The values in the table below are the Debye temperature and Poisson's ratio of 20 crystals that contain silicon, calculated with MACE-MPA-0 using MACE 0.3.16. I included the mean atomic mass, though it comes from the formula alone and not from the calculations.

| crystal | elastic Debye temperature (K) | mean atomic mass (u) | Poisson's ratio |
|---|---|---|---|
| NbSi2GeO8 (Pm) | 817 | 29.14 | 0.249 |
| NbSi3C4 (P3m1) | 701 | 28.15 | 0.271 |
| Sc2Si2O7 (C2/m) | 680 | 23.46 | 0.302 |
| Si7GeSnC7 (R3m) | 654 | 29.50 | 0.275 |
| HfSi2SnO8 (Pmmm) | 632 | 40.11 | 0.273 |
| HfSi2Ge2Sn3O16 (Pmm2) | 631 | 41.33 | 0.270 |
| Si2Ge2SN4O (Cm) | 621 | 30.55 | 0.243 |
| ZrNbCo4Si4 (C2/m) | 583 | 53.22 | 0.269 |
| LiInSi2O6 (Pmm2) | 564 | 27.39 | 0.307 |
| Hf2SiGeO8 (Pmmm) | 562 | 48.81 | 0.282 |
| Si5Ge2C3 (Cm) | 540 | 32.17 | 0.305 |
| SiGe2C3 (Cm) | 535 | 34.90 | 0.298 |
| HfTiSi4 (F222) | 522 | 56.45 | 0.244 |
| Nb3Ir4WSi4 (Pm) | 408 | 111.98 | 0.316 |
| PtIr2RuSi4 (Pm) | 381 | 99.12 | 0.305 |
| ZrTiSi2 (Pmmm) | 377 | 48.82 | 0.343 |
| Zr2HfTa5Si4 (Cmm2) | 375 | 114.84 | 0.282 |
| TaSiC2 (P-4m2) | 328 | 58.26 | 0.380 |
| HfWSiC (R3m) | 315 | 100.61 | 0.306 |
| Si3Sn5 (P-43m) | 220 | 84.73 | 0.349 |

The mean atomic mass tends to move opposite to the Debye temperature, in the sense that crystals whose Debye temperature is higher mostly have a lower mean atomic mass. HfSi2SnO8 and LiInSi2O6 go against the trend. With a Debye temperature of 632 K, HfSi2SnO8 lies above LiInSi2O6 at 564 K, while its mean atomic mass is higher, at 40.11 u against 27.39 u. No crystal in the table has a Debye temperature above that of NbSi2GeO8, which is 817 K, or below that of Si3Sn5, which is 220 K.